Point defects in crystals that contain arsenic: maximum shift of a host atom and outward shift of the neighbours

The following table gives maximum shift of a host atom and outward shift of the neighbours for 17 point defects in crystals that contain arsenic, as calculated by SevenNet at the SevenNet-0 level.

| crystal | crystal structure | defect | max. shift of a host atom (Å) | mean outward shift of neighbours (Å) |
|---|---|---|---|---|
| Al6Sb2As3P | Pmm2 | Sb vacancy (site 1 of 2), cell of 23 atoms | 0.70 | -0.587 |
| In4As3P | P-43m | P vacancy, cell of 31 atoms | 0.40 | -0.396 |
| CdGeAs2 | I-42d | Cd vacancy, cell of 31 atoms | 0.38 | -0.348 |
| Al4In2As3P3 | Cm | As vacancy (next to 3 Al and 1 In), cell of 35 atoms | 1.21 | -0.325 |
| Al6AsP5 | P3m1 | Al vacancy (site 3 of 6), cell of 47 atoms | 0.31 | -0.300 |
| AlGa5As6 | P3m1 | Ga vacancy (site 2 of 5), cell of 35 atoms | 0.33 | -0.277 |
| AlGa5As2P4 | P3m1 | Ga vacancy (site 2 of 5), cell of 35 atoms | 0.39 | -0.276 |
| GaAlAs2 | Cm | Ga vacancy (site 1 of 2), cell of 31 atoms | 0.28 | -0.268 |
| AlGa2As3 | Cm | Ga vacancy (site 4 of 4), cell of 23 atoms | 0.27 | -0.249 |
| Al8GaInAs10 | Cm | Al vacancy (site 3 of 8), cell of 39 atoms | 0.27 | -0.241 |
| CsCd4As3 | R-3m | Cs vacancy, cell of 31 atoms | 0.16 | -0.037 |
| Nb2AsP | Cm | P vacancy (site 2 of 2), cell of 23 atoms | 0.04 | 0.020 |
| AlAs | zinc blende | As-on-Al antisite, cell of 32 atoms | 0.06 | 0.059 |
| Al3AsP2 | C222 | As-on-Al antisite (next to 2 As and 2 P), cell of 24 atoms | 0.11 | 0.064 |
| AlInBAs3 | P3m1 | As-on-Al antisite, cell of 24 atoms | 0.10 | 0.071 |
| Al5Ga2As5P2 | R3m | As-on-P antisite (site 1 of 2), cell of 42 atoms | 0.09 | 0.079 |
| Ga4In3Sb4As3 | R3m | In-on-As antisite (next to 4 Ga), cell of 42 atoms | 0.15 | 0.143 |

In most cases, the larger the outward shift of the neighbours, the smaller the maximum shift of a host atom. The In-on-As antisite in Ga4In3Sb4As3 and the P vacancy in Nb2AsP do not follow this tendency. The outward shift of the neighbours of the In-on-As antisite in Ga4In3Sb4As3 is larger (0.143 Å vs. 0.020 Å), yet its maximum shift of a host atom is larger than that of the P vacancy in Nb2AsP (0.15 Å vs. 0.04 Å). The largest value of maximum shift of a host atom belongs to the As vacancy in Al4In2As3P3 (1.21 Å), the smallest to the P vacancy in Nb2AsP (0.04 Å).